We compute the elastic constant C13 and elastic constant C11 of 9 crystals that contain aluminium with PBE+D3, using SIESTA, and collect the results in the table below.

| crystal | structure | C13 (GPa) | C11 (GPa) |
|---|---|---|---|
| AlN | wurtzite | 98 | 370.8 |
| AlIn2N3 | I-4m2 | 120 | 249.0 |
| Al2PN | R3m | 58 | 180.8 |
| Al2AsP | R3m | 38 | 141.3 |
| Al5As3P2 | R3m | 38 | 141.2 |
| AlGaSbP | P3m1 | 28 | 116.6 |
| AlInAs2 | P-4m2 | 48 | 112.9 |
| AlGaSbAs | P3m1 | 25 | 109.7 |
| AlIn2Sb3 | I-4m2 | 34 | 81.3 |

The elastic constant C13 and the elastic constant C11 follow a common trend: where the elastic constant C13 is higher, the elastic constant C11 is usually higher too. One exception is AlInAs2: its elastic constant C13 is higher than that of Al2AsP (48 GPa against 38 GPa), yet its elastic constant C11 is lower (112.9 GPa against 141.3 GPa).